**Calculated maximum atomic spin moment and maximum gap near the Fermi level for point defects in crystals that contain silicon**

Listed are 14 point defects in crystals that contain silicon with their maximum atomic spin moment and maximum gap near the Fermi level, as calculated in SIESTA 5.4.2 with PBE+D3(BJ). Relaxation of the structures had been done with PBEsol, ahead of the calculations listed here.

| crystal | crystal structure | defect | max. spin moment of an atom (μB) | max. gap near the Fermi level (eV) |
|---|---|---|---|---|
| Na4SiO4 | P-1 | Na vacancy (site 1 of 4), cell of 35 atoms | 0.15 | 3.455 |
| SiGe5N8 | Pm | N vacancy (site 2 of 8), cell of 27 atoms | 0.25 | 0.894 |
| Si3CO8 | C2 | In-doped, cell of 48 atoms | 0.27 | 4.588 |
| Si2Ge3SnN8 | Imm2 | B-doped, cell of 28 atoms | 0.40 | 1.471 |
| BaAl2Si2O8 | P-3 | Ga-doped, cell of 39 atoms | 0.45 | 4.856 |
| Ca3SiO5 | R3m | As-doped, cell of 27 atoms | 0.58 | 2.911 |
| MgSiO3 | C2/m | Mg vacancy, cell of 29 atoms | 0.58 | 4.086 |
| Ge2SiN4 | Pm | C-doped, cell of 28 atoms | 0.59 | 2.008 |
| Si2GeN4 | Cc | Ge vacancy, cell of 27 atoms | 0.61 | 2.743 |
| Al4SiO8 | C2/m | Al vacancy (4-fold site), cell of 25 atoms | 0.63 | 4.483 |
| Si5GeN8 | I-4 | C-doped, cell of 28 atoms | 0.65 | 2.124 |
| Si3N4 | P6_3/m | Si vacancy, cell of 27 atoms | 0.82 | 3.352 |
| Si2CO6 | C2 | Si vacancy, cell of 35 atoms | 0.85 | 4.996 |
| Si3Ge2SnN8 | Pm | Si vacancy (site 3 of 3), cell of 27 atoms | 0.98 | 1.326 |

In this set, maximum gap near the Fermi level and maximum atomic spin moment appeared unrelated.